# Calculated electron affinity, ionisation energy and band gap for films that contain oxygen

We report the electron affinity, ionisation energy and band gap of 8 films that contain oxygen. All values were computed with revPBE in GPAW. The geometries come from an earlier relaxation with PBEsol.

| crystal | crystal structure | film | electron affinity (eV) | ionisation energy (eV) | band gap (eV) |
|---|---|---|---|---|---|
| TiO2(100) | P4_2/mnm | 11.5 Å | 5.45 | 7.47 | 2.0 |
| ZrTiO4(100) | C2/m | 12.1 Å | 4.25 | 7.24 | 3.0 |
| Cu2O(111) | Pn-3m | 9.8 Å | 4.02 | 4.60 | 0.6 |
| SiO2(100) | rutile | 14.7 Å | 3.53 | 8.22 | 4.7 |
| MgZnO2(11-20) | P3m1 | 6.5 Å | 3.36 | 5.68 | 2.3 |
| Li3Al2GaO6(100) | C2/m | 8.7 Å | 2.36 | 4.87 | 2.5 |
| ZrHfO4(010) | Pmmn | 3.6 Å | 2.23 | 5.92 | 3.7 |
| HfO2(010) | P2_1/c | 10.3 Å | 1.67 | 3.41 | 1.7 |

At 4.7 eV, SiO2(100) shows the largest band gap of the set. Cu2O(111) shows the smallest, with 0.6 eV. A larger band gap usually goes with a higher ionisation energy in this set. Compare Li3Al2GaO6(100) with TiO2(100). The band gap is larger for Li3Al2GaO6(100) (2.5 eV against 2.0 eV). The ionisation energy is lower for Li3Al2GaO6(100) (4.87 eV against 7.47 eV).